# Table of calculated work function and density of states near the Fermi level for films with (10-10) faces

Listed below are the work function and density of states near the Fermi level of 9 films with (10-10) faces, as calculated with PBE using CP2K 2026.2. The geometries were not relaxed in these calculations but had been optimized earlier with LDA.

```json
[
  {"crystal": "LiFeS2(10-10)", "crystal structure": "P-3m1", "film": "5.8 Å", "work function (eV)": 4.9, "DOS within 0.2 eV of the Fermi level (states/eV per atom)": 0.42},
  {"crystal": "Ag2F(10-10)", "crystal structure": "CdI2 type", "film": "10.0 Å", "work function (eV)": 4.8, "DOS within 0.2 eV of the Fermi level (states/eV per atom)": 0.10},
  {"crystal": "TaMoN2(10-10)", "crystal structure": "P-3m1", "film": "7.4 Å", "work function (eV)": 4.4, "DOS within 0.2 eV of the Fermi level (states/eV per atom)": 0.39},
  {"crystal": "TaN(10-10)", "crystal structure": "P-62m", "film": "7.4 Å", "work function (eV)": 4.3, "DOS within 0.2 eV of the Fermi level (states/eV per atom)": 0.37},
  {"crystal": "AgAuSn2(10-10)", "crystal structure": "P-3m1", "film": "11.2 Å", "work function (eV)": 4.3, "DOS within 0.2 eV of the Fermi level (states/eV per atom)": 0.49},
  {"crystal": "TiMoN2(10-10)", "crystal structure": "P-3m1", "film": "9.7 Å", "work function (eV)": 4.1, "DOS within 0.2 eV of the Fermi level (states/eV per atom)": 0.44},
  {"crystal": "TiS(10-10)", "crystal structure": "NiAs type", "film": "8.3 Å", "work function (eV)": 3.9, "DOS within 0.2 eV of the Fermi level (states/eV per atom)": 1.10},
  {"crystal": "Nb2CN(10-10)", "crystal structure": "R-3m", "film": "3.6 Å", "work function (eV)": 3.5, "DOS within 0.2 eV of the Fermi level (states/eV per atom)": 0.49},
  {"crystal": "NbN(10-10)", "crystal structure": "NiAs type", "film": "5.1 Å", "work function (eV)": 3.4, "DOS within 0.2 eV of the Fermi level (states/eV per atom)": 0.76}
]
```

In general, a larger work function is accompanied by a lower density of states near the Fermi level. Counter to this tendency, the density of states near the Fermi level of LiFeS2(10-10) (0.42 states/eV per atom) is higher than that of TaN(10-10) (0.37 states/eV per atom), even though the work function of LiFeS2(10-10) is larger (4.9 eV vs 4.3 eV). Of the crystals listed, TiS(10-10) has the highest density of states near the Fermi level (1.10 states/eV per atom) and Ag2F(10-10) the lowest density of states near the Fermi level (0.10 states/eV per atom).